### Data set of crystals of space group P6_3/mmc that contain phosphorus: density and lattice parameter a

The table below gives density and lattice parameter a for 11 crystals of space group P6_3/mmc that contain phosphorus, calculated with SevenNet-l3i5 using SevenNet. Unlike the other columns, the mean atomic mass does not come from the calculations but from the formula of each crystal.

| crystal | mean atomic mass (u) | density (g/cm³) | a (Å) |
|---|---|---|---|
| Li3P | 12.9 | 1.460 | 4.24 |
| Na3P | 25.0 | 1.767 | 4.95 |
| CaCuP | 44.9 | 4.008 | 4.03 |
| SrCuP | 60.7 | 4.798 | 4.13 |
| NbP | 61.9 | 5.260 | 4.29 |
| BaCuP | 77.3 | 5.400 | 4.22 |
| BaAgP | 92.1 | 5.701 | 4.53 |
| Nb2PC | 57.2 | 6.876 | 3.31 |
| EuCuP | 82.2 | 6.950 | 4.06 |
| Ni3P | 51.8 | 8.214 | 4.92 |
| Ni3Mo2P | 66.5 | 9.130 | 4.76 |

Of the crystals listed, Na3P has the largest lattice parameter a (4.95 Å) and Nb2PC the smallest (3.31 Å). We see no clear connection between the lattice parameter a and the density of these crystals. A nearly equal lattice parameter a does not mean a similar density. Na3P has 4.95 Å and 1.767 g/cm³, Ni3P has 4.92 Å and 8.214 g/cm³. Down one group of the periodic table, with everything else unchanged, the lattice parameter a rises step by step: CaCuP 4.03 Å, SrCuP 4.13 Å, BaCuP 4.22 Å.